**Table of electron affinity and band gap for films that contain tin**

For 16 films that contain tin, the electron affinity and band gap were calculated with PBE using the unnamed plane-wave code. The results are given in the table.

\begin{tabular}{lrrrr}
\hline
crystal & crystal structure & film & electron affinity (eV) & band gap (eV) \\
\hline
SnS2(110) & I-42d & 10.9 Å & 5.082 & 1.490 \\
Cs2SnI6(111) & Fm-3m & 7.0 Å & 5.064 & 0.707 \\
SnSe2(110) & I-42d & 17.8 Å & 5.003 & 1.114 \\
HfSnO4(010) & Cmmm & 6.9 Å & 4.937 & 2.596 \\
MgSnO3(11-20) & R-3 & 5.3 Å & 4.811 & 2.017 \\
Tl2SnCl6(111) & Fm-3m & 17.8 Å & 4.792 & 2.546 \\
HgSnCO(11-20) & R3m & 7.2 Å & 4.671 & 0.668 \\
Ge3Sn(11-20) & R3m & 10.6 Å, H-capped & 4.030 & 0.404 \\
BeCdSn2P4(100) & I-4 & 11.3 Å & 4.008 & 0.872 \\
Ge2Sn2C(010) & Cm & 3.9 Å & 3.926 & 0.572 \\
SnPbTe2(010) & C2/m & 9.2 Å & 3.876 & 0.646 \\
GeSn(010) & P2\_1/m & 6.6 Å, H-capped & 3.830 & 0.819 \\
SnPb3Te3Se(110) & P4/mmm & 6.4 Å & 3.396 & 0.919 \\
Si5Sn(11-20) & P3m1 & 6.0 Å, H-capped & 3.373 & 1.484 \\
Si2GeSn(11-20) & P3m1 & 6.1 Å, H-capped & 3.228 & 1.816 \\
Rb2SnO2(100) & P2\_12\_12\_1 & 8.8 Å & 0.842 & 1.749 \\
\hline
\end{tabular}

In this set of crystals, the band gap does not follow the electron affinity in any clear way. A similar electron affinity does not imply a similar band gap, as seen for SnSe2(110) (5.003 eV, 1.114 eV) and HfSnO4(010) (4.937 eV, 2.596 eV).